The volume per atom and effective electron mass below were calculated for 12 crystals that contain selenium with r2SCAN+D3(BJ), using VASP. The mean atomic mass is not a calculated result but follows from the formula.

```
crystal            volume per atom (Å³)  mean atomic mass (u)  electron mass (mₑ)
H2SeO3 (P1)                      10.614                 21.50                1.16
Mo2SeS3 (Pm)                     18.464                 61.18                0.68
WMoSe4 (Pmma)                    20.515                 99.28                0.66
Al2SeS (R3m)                     23.210                 41.25                0.50
Zr2HfSe3S3 (P3m1)                23.925                 77.11                0.61
Sn3Se4S2 (C2/m)                  25.245                 81.79                0.36
Sn3Se5S (P31m)                   25.763                 87.01                0.35
GaInSe2 (P3m1)                   26.988                 85.62                0.13
Ga3In5Se8 (P3m1)                 27.586                 88.44                0.13
Bi2Se3 (R-3m)                    29.007                130.97                0.15
GaIn3TeSe3 (Pm)                  29.750                 97.34                0.12
BiSbTe2Se (C2/m)                 31.994                132.98                0.10
```

Of all entries, H2SeO3 has the largest effective electron mass (1.16 mₑ) and BiSbTe2Se the smallest effective electron mass (0.10 mₑ). Where the volume per atom is larger, the effective electron mass is usually smaller. Bi2Se3 goes against this: its volume per atom is larger than that of GaInSe2 (29.007 Å³ against 26.988 Å³), yet its effective electron mass is larger (0.15 mₑ against 0.13 mₑ). Averaged over the 3 crystals that contain indium, the effective electron mass is 0.13 mₑ. For the others it is 0.51 mₑ.